## Results for crystals that contain cobalt: longitudinal speed of sound and density

The following table contains calculated values of the longitudinal speed of sound and density for 8 crystals that contain cobalt. The calculations were performed in MACE 0.3.16 with MACE-MPA-0. The mean atomic mass is included for reference. It is determined by the formula, not by the calculations.

```
crystal          longitudinal speed of sound (km/s)  density (g/cm³)  mean atomic mass (u)
Fe2CoCu (Cmmm)                                 5.42             8.32                    59
LaCo3Ni2 (Cmmm)                                4.76             8.25                    72
MgZn2CoF8 (P-1)                                5.98             4.19                    30
Co7Cu (P4/mmm)                                 5.93             8.95                    60
MgCo5O6 (Cm)                                   6.94             4.65                    35
MnFe4Co3 (Cmm2)                                5.81             8.17                    57
CoNiB2 (P4/mmm)                                8.47             7.54                    35
Co2AgIr (Pmm2)                                 4.30            12.50                   104
```

The mean atomic mass tends to decrease as the longitudinal speed of sound increases. Crystals whose longitudinal speed of sound is higher mostly show a lower mean atomic mass. One exception is CoNiB2, compared with MgZn2CoF8. Although the longitudinal speed of sound of CoNiB2 is higher (8.47 km/s against 5.98 km/s), its mean atomic mass (35 u) is higher than that of MgZn2CoF8 (30 u).